# Crystals of space group F-43m: effective hole mass, formation energy and volume per atom

Calculated with PBEsol in the unnamed code, the effective hole mass, formation energy and volume per atom of 9 crystals of space group F-43m are summarized in the following table.

```
crystal     hole mass (mₑ)  formation energy (eV/atom)  volume per atom (Å³)
Ag8S3O               0.502                       0.043                23.168
Cu8SeO3              0.396                      -0.134                14.896
Al6GaBP8             0.329                      -0.437                19.200
MgIn4HgS8            1.143                      -0.692                22.608
TiNi4SiO8            1.613                      -1.610                 9.656
Na4WMoO8             5.051                      -2.129                13.448
Mg4SiGeO8            2.121                      -2.612                 9.759
Mg4TiSiO8            2.185                      -2.882                 9.986
BaSrZrTiO6           1.197                      -3.293                13.194
```

At 0.043 eV/atom, the formation energy of Ag8S3O is the highest in the table. That of BaSrZrTiO6, -3.293 eV/atom, is the lowest. There is a clear tendency for the effective hole mass to be smaller in crystals whose formation energy is higher. For Na4WMoO8 and BaSrZrTiO6, the trend does not hold: the formation energy is -2.129 eV/atom for Na4WMoO8 and -3.293 eV/atom for BaSrZrTiO6, whereas the effective hole mass is 5.051 mₑ and 1.197 mₑ, respectively, so the effective hole mass of Na4WMoO8 is larger. For the 3 entries that contain titanium, the mean formation energy is -2.595 eV/atom, against -0.994 eV/atom for the others.